# Calculated densities for crystals that contain silicon

Here you will find calculated values of the densities for 15 crystals that contain silicon. The calculations were done with PBE in VASP 6.6.1. The mean atomic mass in the table is not a result of the calculations. It follows directly from the chemical formula.

| crystal | structure | density (g/cm³) | mean atomic mass (u) |
|---|---|---|---|
| SiSe | WC type | 4.39 | 54 |
| Mn3Si | Fm-3m | 7.41 | 48 |
| Y2SiF2 | P6/mmm | 2.74 | 49 |
| Hf2SiO4 | spinel | 9.26 | 64 |
| TaSi5 | P6/mmm | 6.01 | 54 |
| Si2P | I4_1/amd | 2.96 | 29 |
| Al3Si2N3 | P3m1 | 2.96 | 22 |
| Ca4Si3N | P4mm | 2.33 | 32 |
| MoSi6 | Fm-3m | 3.01 | 38 |
| SiSe4 | Pm-3m | 5.09 | 69 |
| TiNi3Si4 | Pmm2 | 5.42 | 42 |
| Zr2HfSi2 | P-3m1 | 5.46 | 83 |
| Mg5SiN2 | R-3m | 2.04 | 22 |
| PdIrSi4 | I4_1/amd | 7.17 | 68 |
| Si3B4 | P-62m | 2.29 | 18 |

The mean atomic mass and the density tend to go together in this table: a higher mean atomic mass usually comes with a higher density. Not every pair follows the trend. SiSe4, whose mean atomic mass is higher than that of Mn3Si (69 u versus 48 u), has a density of 5.09 g/cm³, which is lower than the 7.41 g/cm³ found for Mn3Si. In SiSe4 the volume per atom is 22.4 Å³, while in Mn3Si it is 10.8 Å³. This larger volume is why SiSe4 is the less dense of the two, despite its heavier atoms. A further exception is Y2SiF2 compared with MoSi6: Y2SiF2 has the higher mean atomic mass (49 u against 38 u), yet its density of 2.74 g/cm³ is lower than the 3.01 g/cm³ found for MoSi6. Compared with MoSi6, the crystal Y2SiF2 has heavier atoms but still a lower density. The larger volume per atom explains this: 29.5 Å³ for Y2SiF2 and 20.9 Å³ for MoSi6. The 3 crystals that contain nitrogen have a mean density of 2.44 g/cm³, and the others one of 5.10 g/cm³. The density ranges from 2.04 g/cm³ for Mg5SiN2 to 9.26 g/cm³ for Hf2SiO4. Because PBE usually overestimates volumes slightly, the densities it gives are slightly lower than measured.